Films that contain lithium, with calculated minimum direct gap and ionisation energy

This table holds calculated minimum direct gap and ionisation energy for 6 films that contain lithium. The method was r2SCAN+D3(BJ), and the program GPAW 26.7.0. Before these calculations, the structures were relaxed with PBE, which is not the method used here.

```
crystal,crystal structure,film,minimum direct gap (eV),ionisation energy (eV)
Li2CO3(001),C2/c,8.7 Å,5.92,6.4
LiI(110),rock salt,17.0 Å,4.49,6.2
LiGaSe2(11-20),R3m,12.2 Å,1.28,5.8
NaLiC2(100),Imm2,8.1 Å,4.00,4.8
LiBeAs(100),P4/nmm,11.3 Å,2.03,4.4
Li2InCuP2(001),–,"7 Å, Li at the surface",1.00,3.5
```

The ionisation energy ranges from 3.5 eV for Li2InCuP2(001) to 6.4 eV for Li2CO3(001). In general, the minimum direct gap is larger where the ionisation energy is higher. LiGaSe2(11-20) and NaLiC2(100) do not follow the tendency. The ionisation energy is 5.8 eV for LiGaSe2(11-20) and 4.8 eV for NaLiC2(100), so higher for LiGaSe2(11-20), while the minimum direct gap of LiGaSe2(11-20) (1.28 eV) is smaller than that of NaLiC2(100) (4.00 eV).